The table below lists the surface energy, maximum atomic spin moment, mean nearest-neighbour distance and work function of 10 films that contain cobalt, as they were calculated with PBE in the unnamed code.

| crystal | crystal structure | film | surface energy (J/m²) | max. spin moment of an atom (μB) | mean nearest-neighbour distance (Å) | work function (eV) |
|---|---|---|---|---|---|---|
| CoPt(11-20) | R-3m | 4.1 Å | 2.029 | 2.075 | 2.504 | 5.0 |
| FeCo(110) | CsCl type | 16.1 Å | 2.295 | 2.903 | 2.437 | 4.8 |
| FeCoPd2(110) | Pmmm | 6.6 Å | 1.578 | 3.155 | 2.596 | 4.8 |
| CrCoSi2(100) | P2_1 | 9.1 Å | 2.447 | 1.411 | 2.285 | 4.7 |
| Co3Mo(10-10) | P6_3/mmc | 4.4 Å | 2.699 | 1.525 | 2.441 | 4.6 |
| TiAl2CoPt2(010) | Amm2 | 5.8 Å | 1.772 | 0.809 | 2.495 | 4.5 |
| CoCu(11-20) | WC type | 6.2 Å | 1.939 | 1.893 | 2.393 | 4.5 |
| Fe2Co5(100) | C2/m | 7.9 Å | 2.671 | 2.921 | 2.417 | 4.3 |
| Fe3CoB2(110) | Fmm2 | 3.6 Å | 2.578 | 2.486 | 1.991 | 4.2 |
| Na2CoSnO4(010) | C2/m | 4.7 Å | 0.930 | 2.410 | 2.055 | 4.2 |

Among the crystals of the table, FeCoPd2(110) had the largest mean nearest-neighbour distance, at 2.596 Å, and Fe3CoB2(110) the smallest, at 1.991 Å. As a tendency, the mean nearest-neighbour distance increased along with the work function across the table. This did not hold for CrCoSi2(100) and TiAl2CoPt2(010). The work function of CrCoSi2(100) was larger (4.7 eV against 4.5 eV), while its mean nearest-neighbour distance was smaller (2.285 Å against 2.495 Å).